**Computed lattice parameter a and density of states near the Fermi level of crystals of space group P4mm that contain ruthenium**

The lattice parameter a and density of states near the Fermi level shown here for 9 crystals of space group P4mm that contain ruthenium come from rev-vdW-DF2 calculations run in VASP. The mean atomic mass is not a calculated result but follows from the formula.

```
crystal     a (Å)  DOS within 0.2 eV of the Fermi level (states/eV per atom)  mean atomic mass (u)
RuBiO3      4.067                                                        0.5                    72
Ni3Pt2Ru3   3.762                                                        1.3                   109
CoRuSb2O6   3.747                                                        0.6                    50
Ni2Ru2SiGe  3.528                                                        1.2                    70
TaCuRhRu    3.162                                                        0.4                   112
CoRuSiGe    3.142                                                        0.7                    65
TaAlRhRu    3.005                                                        0.6                   103
Al3NiCuRu   2.987                                                        0.4                    51
TiTaRhRu    2.975                                                        0.8                   108
```

Mean atomic mass shows no clear dependence on density of states near the Fermi level here. The 3 crystals that contain nickel have a mean density of states near the Fermi level of 1.0 states/eV per atom, the others one of 0.6 states/eV per atom.